The table below lists electron affinity, ionisation energy and minimum direct gap for 9 films with (100) faces, calculated with PBE in VASP. Geometries come from an earlier relaxation with LDA.

```
crystal,crystal structure,film,electron affinity (eV),ionisation energy (eV),minimum direct gap (eV)
Cs2TiIBrCl4(100),I4mm,14.8 Å,4.77,6.06,1.35
Li2LuCl5(100),I4/m,4.0 Å,4.69,6.70,2.06
Ga2O3(100),–,"12 Å, Ga at the surface",4.49,6.95,2.47
ZnO(100),P4_2/mnm,11.1 Å,4.45,5.49,1.04
Ga3AsP2(100),I-4m2,7.7 Å,4.10,5.12,1.57
ZnHg4Te5(100),Imm2,9.0 Å,3.97,4.83,0.85
Ge(100),I4/mmm,"10.3 Å, H-capped",3.76,4.47,0.72
RbGaF4(100),I-4m2,14.8 Å,3.63,8.49,4.99
RbGaClF3(100),–,"7 Å, Cl at the surface",2.79,8.01,5.38
```

In most cases, the crystal with the larger minimum direct gap also has the higher ionisation energy. Ga3AsP2(100) goes against this: its minimum direct gap is larger than that of Cs2TiIBrCl4(100) (1.57 eV against 1.35 eV), yet its ionisation energy is lower (5.12 eV against 6.06 eV).